# Notes on point defects in crystals that contain oxygen: maximum atomic spin moment and gap between filled and empty levels

The following 16 point defects in crystals that contain oxygen were calculated with r2SCAN+D3(BJ)-ATM. The program was the unnamed code. The table shows their maximum atomic spin moment and gap between filled and empty levels. The crystal structures had been relaxed beforehand with PBE.

| crystal | crystal structure | defect | max. spin moment of an atom (μB) | gap between filled and empty levels (eV) |
|---|---|---|---|---|
| Li2PdO2 | Immm | 6.25% N | 0.44 | 0.95 |
| Al3GaO6 | Cm | Al vacancy (site 1 of 3), cell of 29 atoms | 0.59 | 0.19 |
| AlGaCu2O4 | P-3m1 | Cu vacancy, cell of 31 atoms | 0.16 | 0.00 |
| LaPO4 | I4_1/amd | Cl-doped, cell of 36 atoms | 0.12 | 1.97 |
| TaNbAl2N4O2 | P1 | Al vacancy (site 1 of 2), cell of 29 atoms | 0.65 | 0.00 |
| HfO2 | P2_1/c | Hf vacancy, cell of 23 atoms | 0.81 | 0.00 |
| Be2Al3GaO8 | Pm | Cd-doped, cell of 42 atoms | 0.57 | 0.25 |
| LaHf2AgO6 | Pmn2_1 | N-doped, cell of 40 atoms | 0.44 | 0.89 |
| Mg2TiGeO6 | R3 | N-doped, cell of 40 atoms | 0.61 | 1.75 |
| YTaO4 | P2_1 | H-doped, cell of 24 atoms | 0.20 | 0.00 |
| MgZn2CdO4 | Amm2 | 25% Ag | 0.30 | 0.24 |
| TiO2 | P3_121 | Ti vacancy, cell of 26 atoms | 0.34 | 0.61 |
| Zn2Al3InO8 | Cm | Cu-doped, cell of 28 atoms | 0.66 | 0.20 |
| Al2O3 | C2/m | Al vacancy (6-fold site), cell of 29 atoms | 0.52 | 0.05 |
| SiO2 | P3_221 | Si vacancy, cell of 26 atoms | 0.77 | 1.07 |
| NaNbO3 | R3c | P-doped, cell of 30 atoms | 0.42 | 0.25 |

On average, the gap between filled and empty levels is 0.12 eV for the 6 crystals that contain aluminium, and 0.77 eV for the rest. The table gives no sign of a clear link between the maximum atomic spin moment and the gap between filled and empty levels.